## Elastic constant C11 and lattice parameter a of crystals of space group Pm-3

The elastic constant C11 and lattice parameter a of 7 crystals of space group Pm-3 were calculated with PET-OMat-S in UPET and are listed below.

| crystal | C11 (GPa) | a (Å) |
|---|---|---|
| Zr6ZnNi | 166.26 | 5.45 |
| Ti6AlNi | 199.97 | 5.02 |
| Ti6ZnNi | 210.72 | 5.00 |
| AlGaMo6 | 369.25 | 4.96 |
| CoNiMo6 | 411.32 | 4.88 |
| V6PtSi | 371.93 | 4.75 |
| Mn6FePd | 285.06 | 4.53 |

Elastic constant C11 and lattice parameter a mostly run opposite: a higher elastic constant C11 usually means a smaller lattice parameter a. CoNiMo6 and Mn6FePd go against this. CoNiMo6 has the higher elastic constant C11 (411.32 GPa against 285.06 GPa), yet its lattice parameter a is larger: 4.88 Å against 4.53 Å. The lattice parameter a is largest for Zr6ZnNi (5.45 Å) and smallest for Mn6FePd (4.53 Å). The 4 crystals that contain nickel have a mean lattice parameter a of 5.09 Å, the others one of 4.75 Å.